Computed effective electron mass, band gap and effective hole mass across crystals that contain gallium

So far, 9 crystals that contain gallium have been calculated with revTPSS in VASP, and their effective electron mass, band gap and effective hole mass are listed in the table. Before these calculations, all structures were relaxed with r2SCAN. Only the mean atomic mass does not come from the calculations, since it follows directly from the formula.

| crystal | electron mass (mₑ) | band gap (eV) | hole mass (mₑ) | mean atomic mass (u) |
|---|---|---|---|---|
| GaPbBO4 (Pnma) | 0.714 | 3.3 | 3.00 | 50.2 |
| ScGa2InO6 (P-3m1) | 0.287 | 2.3 | 2.29 | 39.5 |
| SrGaBO4 (Pnma) | 0.413 | 3.8 | 1.90 | 33.2 |
| Zn2AlGa3O8 (R-3m) | 0.253 | 2.9 | 1.84 | 35.4 |
| GaSnBO4 (Pnma) | 0.688 | 3.1 | 1.78 | 37.6 |
| Sc2Ga2InN5 (R3m) | 0.338 | 0.9 | 0.48 | 41.4 |
| Al2Ga3InAs6 (Cm) | 0.073 | 0.7 | 0.16 | 69.0 |
| Ga4In4AsP7 (Pm) | 0.073 | 1.0 | 0.16 | 64.4 |
| Ga4In4As3P5 (Amm2) | 0.053 | 0.7 | 0.12 | 69.9 |

With some exceptions, the crystals whose band gap is larger also show a larger effective hole mass. Against this trend, GaSnBO4 has a larger band gap than ScGa2InO6 (3.1 eV and 2.3 eV), but its effective hole mass of 1.78 mₑ is smaller than the 2.29 mₑ of ScGa2InO6. Taking the 5 crystals that contain oxygen separately, their mean effective hole mass is 2.16 mₑ, and that of the others 0.23 mₑ.

Whether each of these crystals can actually be made is not shown by such calculations. Some of them exist only on paper.